For 9 crystals that contain yttrium, the mean nearest-neighbour distance, formation energy and density given here were obtained from MACE-MPA-0 calculations carried out with MACE. Whether every crystal listed here can be made is not something these calculations reveal, and some are known only as computed structures.

| crystal | mean nearest-neighbour distance (Å) | formation energy (eV/atom) | density (g/cm³) |
|---|---|---|---|
| Y6ZnInC2 (P4/mmm) | 2.645 | -0.427 | 5.237 |
| YCo2Si2 (I4/mmm) | 2.429 | -0.830 | 5.919 |
| YNi2Si2 (I4/mmm) | 2.466 | -0.863 | 5.728 |
| Y3ScNi4Sb4 (P-43m) | 2.709 | -0.889 | 6.816 |
| Y3Al3Ga2N8 (Pm) | 1.975 | -1.109 | 4.602 |
| YScGaN3 (I4mm) | 2.129 | -1.111 | 5.324 |
| YScAlN3 (Amm2) | 2.132 | -1.382 | 4.607 |
| LaYBr3Cl3 (P3) | 2.876 | -2.276 | 4.099 |
| LuYO3 (R3c) | 2.201 | -3.750 | 7.288 |

The values give no clear sign that the formation energy depends on the mean nearest-neighbour distance here. Among the entries, Y6ZnInC2 has the highest formation energy at -0.427 eV/atom, while LuYO3 has the lowest, at -3.750 eV/atom.